## Results for point defects in crystals that contain copper: distance to the site's neighbours and change in volume per atom

The table lists distance to the site's neighbours and change in volume per atom for 9 point defects in crystals that contain copper, calculated with PBE+D3(BJ) in VASP 6.6.1.

```
crystal,crystal structure,defect,mean distance to neighbours (Å),change in volume (%)
CuBr2,C2/m,"8.33% Al, −0.8% biaxial strain in the (001) plane",2.43,0.8
Sr2CuBr2O2,I4/mmm,"S-doped, cell of 35 atoms",2.81,-1.5
GaCuI4,C2/m,16.7% Si,2.87,0.2
CuIBr,P-4m2,"S-doped, cell of 24 atoms",2.15,-2.3
LaCuBi2Se5,P3m1,"Sb-doped, cell of 36 atoms",3.00,-0.1
Al2Cu,I4/mmm,"Ag-doped, cell of 27 atoms",2.71,1.8
CuTe,Pmmn,25% Bi,2.80,0.3
CuI,P3m1,"Se-doped, cell of 36 atoms",2.39,-1.2
Sc2CuSeS3,P-6m2,"Br-doped, cell of 28 atoms",2.92,-0.2
```

Within this set, distance to the site's neighbours does not follow change in volume per atom in any clear way. The distance to the site's neighbours ranges from 2.15 Å for S-doped CuIBr to 3.00 Å for Sb-doped LaCuBi2Se5. Of the crystals listed, 3 contain bromine. Their mean distance to the site's neighbours is 2.46 Å, against 2.78 Å for the others.